This entry holds the band gap and ionisation energy of 9 films with (100) faces, as calculated with LDA in SIESTA. These calculations start from structures relaxed earlier with r2SCAN.

```
crystal,crystal structure,film,band gap (eV),ionisation energy (eV)
TaAlO4(100),C2/m,5.8 Å,4.13,7.88
ZnSiN2(100),Pna2_1,5.2 Å,2.42,5.66
Ca4Bi2O(100),I4/mmm,4.7 Å,1.06,3.15
SiC(100),C2/m,19.9 Å,0.57,4.31
Ba2Sr2P2O(100),I4/mmm,9.6 Å,1.17,1.73
Na3BiO4(100),I-42m,13.1 Å,0.73,5.81
Pb4TeSeS2(100),C2/m,7.0 Å,0.42,5.30
KNa2AsO4(100),I-42m,8.6 Å,3.11,6.24
ZrO2(100),C2/m,6.3 Å,4.20,7.71
```

Of all entries, TaAlO4(100) shows the highest ionisation energy (7.88 eV) and Ba2Sr2P2O(100) the lowest (1.73 eV). There is a tendency for ionisation energy and band gap to go up together, with some exceptions. Pb4TeSeS2(100) and Ba2Sr2P2O(100) go against this tendency. Pb4TeSeS2(100) has the higher ionisation energy (5.30 eV against 1.73 eV), yet its band gap is smaller (0.42 eV against 1.17 eV).